The table lists net spin moments per atom for 9 crystals that contain phosphorus, calculated with AM05 in SIESTA. The crystal structures had been relaxed with PBEsol before these calculations. Mean atomic mass comes from the formula alone, not from the calculations.

| crystal | structure | net moment per atom (μB) | mean atomic mass (u) |
|---|---|---|---|
| MnFeP2 | Cm | 0.09 | 43 |
| MnFeP2 | Pmc2_1 | 0.20 | 43 |
| MnFeP2 | Pmn2_1 | 0.20 | 43 |
| FeP | Pnma | 0.16 | 43 |
| Mn2AsP | Pmc2_1 | 0.74 | 54 |
| Nb2MnCrP2 | Pmn2_1 | 0.46 | 59 |
| Mn4Cu4As3P | Amm2 | 0.91 | 61 |
| Mn2PI | R-3m | 1.30 | 67 |
| Fe2PI | R-3m | 0.49 | 67 |

Mn2PI has the largest net spin moment per atom (1.30 μB), MnFeP2 (Cm) the smallest (0.09 μB). As a rule, though not without exceptions, a crystal with a higher mean atomic mass also has a larger net spin moment per atom. Not every pair follows this. For Fe2PI the mean atomic mass is 67 u, for Mn4Cu4As3P it is 61 u, yet the net spin moment per atom of Fe2PI, at 0.49 μB, is smaller than the 0.91 μB of Mn4Cu4As3P. Of the entries, 5 contain iron. Their net spin moment per atom averages 0.23 μB, that of the others 0.85 μB.